# Calculated effective electron mass and minimum direct gap for crystals of three elements

We calculated effective electron mass and minimum direct gap for 16 crystals of three elements. The method was PBEsol+D3(BJ), and the program was SIESTA. All structures come from an earlier relaxation with PBEsol. The formula of each crystal fixes its mean atomic mass. The calculations play no part in it.

| crystal | mean atomic mass (u) | electron mass (mₑ) | minimum direct gap (eV) |
|---|---|---|---|
| SiCO4 (P2) | 17.35 | 0.65 | 6.526 |
| AlB2N3 (I-4m2) | 15.10 | 0.43 | 3.466 |
| Mg2Zn3O5 (Cm) | 32.47 | 0.24 | 1.629 |
| NaGaTe2 (I-42d) | 86.98 | 0.19 | 1.494 |
| AlGa7P8 (P-4m2) | 47.68 | 0.32 | 1.448 |
| Si2As2O (Cmc2_1) | 44.40 | 0.37 | 1.260 |
| MgZn5O6 (R3) | 37.27 | 0.19 | 1.231 |
| Li3Ag2F5 (Immm) | 33.16 | 0.86 | 1.146 |
| Ga2BP3 (Imm2) | 40.53 | 0.33 | 1.069 |
| Zn4HgS5 (R3m) | 62.24 | 0.14 | 1.050 |
| MgZn6O7 (R3m) | 37.76 | 0.17 | 0.989 |
| GaB2Sb3 (Cc) | 76.10 | 0.28 | 0.933 |
| ZnCd3Se4 (Cm) | 89.81 | 0.07 | 0.770 |
| KCuS2 (Cmcm) | 41.69 | 0.63 | 0.718 |
| GaCuTe2 (I-42d) | 97.12 | 0.05 | 0.473 |
| GaAgTe2 (I-42d) | 108.20 | 0.04 | 0.379 |

The effective electron mass ranges from 0.04 mₑ for GaAgTe2 to 0.86 mₑ for Li3Ag2F5. As a tendency, a higher mean atomic mass goes with a smaller effective electron mass. One exception involves KCuS2 and Mg2Zn3O5. Of the two, KCuS2 has the higher mean atomic mass, 41.69 u to 32.47 u. Its effective electron mass, at 0.63 mₑ, is larger than the 0.24 mₑ of Mg2Zn3O5. AlGa7P8 and MgZn6O7 are another exception. AlGa7P8 has the higher mean atomic mass, at 47.68 u against 37.76 u. Yet its effective electron mass is larger, at 0.32 mₑ against 0.17 mₑ. The mean effective electron mass is 0.09 mₑ among the 3 crystals that contain tellurium. It is 0.36 mₑ among the others.